Crystals of the Cu3Au type, with formation energy, Poisson's ratio, minimum optical phonon frequency and lattice parameter a

Given below are formation energy, Poisson's ratio, minimum optical phonon frequency and lattice parameter a of 8 crystals of the Cu3Au type, as calculated with SevenNet-0 using SevenNet 0.13.0.

```
crystal  formation energy (eV/atom)  Poisson's ratio  min. optical phonon at Γ (cm⁻¹)  a (Å)
Li3Cu                        0.0152             0.39                              189  3.931
TiNi3                       -0.4789             0.37                              166  3.607
GaRu3                       -0.0117             0.47                              -31  3.822
InAg3                       -0.0500             0.43                               73  4.238
NiPd3                        0.0161             0.36                              123  3.861
FeNi3                       -0.0369             0.36                              193  3.535
ThRh3                       -0.7329             0.39                               85  4.140
CrAu3                        0.0625             0.48                               33  4.117
```

The mean Poisson's ratio is 0.36 for the 3 crystals that contain nickel and 0.43 for all others. Where the minimum optical phonon frequency is higher, the Poisson's ratio is usually lower. Compare Li3Cu (minimum optical phonon frequency 189 cm⁻¹, Poisson's ratio 0.39) with NiPd3 (minimum optical phonon frequency 123 cm⁻¹, Poisson's ratio 0.36). Li3Cu has the higher minimum optical phonon frequency, yet the higher Poisson's ratio. Negative frequencies in the table denote imaginary modes. They indicate that the structure is not stable in this form.